We calculate the minimum direct gap, density and mean nearest-neighbour distance of 12 crystals of space group R3m that contain nitrogen with r2SCAN+rVV10, running VASP, and collect the results in this table. We derive the mean atomic mass from the chemical formula, not from the calculations.

\begin{tabular}{lrrrr}
\hline
crystal & mean atomic mass (u) & minimum direct gap (eV) & density (g/cm³) & mean nearest-neighbour distance (Å) \\
\hline
BN & 12 & 5.379 & 2.356 & 1.4446 \\
NaCNO & 16 & 5.123 & 2.018 & 1.4983 \\
AlBN2 & 16 & 4.574 & 3.340 & 1.6419 \\
ScBN2 & 21 & 2.972 & 3.481 & 1.7018 \\
BAsN2 & 28 & 1.581 & 3.866 & 1.7028 \\
ZnSiN2 & 30 & 1.132 & 4.840 & 1.7729 \\
MgSiN2 & 20 & 2.111 & 3.107 & 1.7776 \\
ScAlN2 & 25 & 3.532 & 3.346 & 1.9450 \\
ScGaN2 & 36 & 2.640 & 4.584 & 1.9901 \\
ScInN2 & 47 & 1.658 & 5.208 & 2.1126 \\
YScN2 & 40 & 2.586 & 4.123 & 2.1429 \\
MgZnBrN & 46 & 1.718 & 5.128 & 2.2811 \\
\hline
\end{tabular}

The table's highest density belongs to ScInN2 (5.208 g/cm³), its lowest to NaCNO (2.018 g/cm³). The data show a tendency for the mean atomic mass to follow the density, so crystals with a higher density mostly show a higher mean atomic mass.

The tendency does not hold for ZnSiN2 and YScN2. Although ZnSiN2 has a higher density (4.840 g/cm³, against 4.123 g/cm³ for YScN2), its mean atomic mass of 30 u is lower than the 40 u of YScN2. The atoms of YScN2 occupy 16.297 Å³ each, compared with 10.420 Å³ for ZnSiN2. This larger volume per atom outweighs the heavier atoms and makes YScN2 the less dense of the two. The series ScBN2 3.481 g/cm³, ScAlN2 3.346 g/cm³, ScGaN2 4.584 g/cm³, ScInN2 5.208 g/cm³, in which one element descends its group, shows no consistent rise or fall in the density.